# Crystals of the Cu3Au type that contain gold: shear modulus, formation energy, lattice parameter a and bulk modulus

This page collects calculated values of shear modulus, formation energy, lattice parameter a and bulk modulus for 8 crystals of the Cu3Au type that contain gold. All calculations were carried out in MACE with MACE-MPA-0.

```
crystal  shear modulus (GPa)  formation energy (eV/atom)  a (Å)  bulk modulus (GPa)
Co3Au                   83.7                        0.19   3.70               180.0
Fe3Au                   60.4                        0.14   3.78               163.6
Ni3Au                   75.8                        0.10   3.70               173.3
AuPt3                   47.7                        0.07   4.01               208.8
AgAu3                   23.4                       -0.04   4.16               117.6
Ag3Au                   27.2                       -0.04   4.16                91.5
Au3Pd                   33.3                       -0.08   4.11               140.9
Zn3Au                   19.6                       -0.12   3.95                92.4
```

The highest formation energy in the table belongs to Co3Au (0.19 eV/atom), and the lowest to Zn3Au (-0.12 eV/atom). A higher shear modulus usually goes with a higher formation energy in this table. A case that does not fit is the comparison of Au3Pd (shear modulus 33.3 GPa, formation energy -0.08 eV/atom) with AgAu3 (shear modulus 23.4 GPa, formation energy -0.04 eV/atom), where the higher shear modulus is accompanied by a lower formation energy.